Properties of crystals of space group F-43m: bulk modulus, mean nearest-neighbour distance, Young's modulus and elastic constant C11

Listed here are 10 crystals of space group F-43m together with their bulk modulus, mean nearest-neighbour distance, Young's modulus and elastic constant C11. All values were obtained from PBE calculations carried out in SIESTA.

```json
[
  {"crystal": "CaLiAlAg", "bulk modulus (GPa)": 42.17, "mean nearest-neighbour distance (Å)": 2.97, "Young's modulus (GPa)": 31, "C11 (GPa)": 54.12},
  {"crystal": "LiMgAuSn", "bulk modulus (GPa)": 67.17, "mean nearest-neighbour distance (Å)": 2.91, "Young's modulus (GPa)": 48, "C11 (GPa)": 71.94},
  {"crystal": "LiMgPdSn", "bulk modulus (GPa)": 74.84, "mean nearest-neighbour distance (Å)": 2.83, "Young's modulus (GPa)": 97, "C11 (GPa)": 97.79},
  {"crystal": "LiMgPtSn", "bulk modulus (GPa)": 88.64, "mean nearest-neighbour distance (Å)": 2.82, "Young's modulus (GPa)": 109, "C11 (GPa)": 114.90},
  {"crystal": "NiCu2Sn", "bulk modulus (GPa)": 134.55, "mean nearest-neighbour distance (Å)": 2.64, "Young's modulus (GPa)": 72, "C11 (GPa)": 138.11},
  {"crystal": "NaIn5S8", "bulk modulus (GPa)": 52.28, "mean nearest-neighbour distance (Å)": 2.60, "Young's modulus (GPa)": 37, "C11 (GPa)": 58.53},
  {"crystal": "NaLiSiH6", "bulk modulus (GPa)": 27.51, "mean nearest-neighbour distance (Å)": 1.76, "Young's modulus (GPa)": 47, "C11 (GPa)": 51.71},
  {"crystal": "ZrSiO4", "bulk modulus (GPa)": 103.32, "mean nearest-neighbour distance (Å)": 1.70, "Young's modulus (GPa)": 58, "C11 (GPa)": 121.30},
  {"crystal": "SnSiO4", "bulk modulus (GPa)": 97.00, "mean nearest-neighbour distance (Å)": 1.68, "Young's modulus (GPa)": 48, "C11 (GPa)": 108.12},
  {"crystal": "TiSiO4", "bulk modulus (GPa)": 111.09, "mean nearest-neighbour distance (Å)": 1.67, "Young's modulus (GPa)": 71, "C11 (GPa)": 132.37}
]
```

A higher elastic constant C11 tends to go with a higher bulk modulus, although the relation is not strict. Compared with SnSiO4, LiMgPtSn has a higher elastic constant C11 (114.90 GPa versus 108.12 GPa) but a lower bulk modulus (88.64 GPa versus 97.00 GPa), contrary to the general pattern. A mean elastic constant C11 of 120.60 GPa is found for the 3 crystals that contain oxygen, against 83.87 GPa for all others in the table.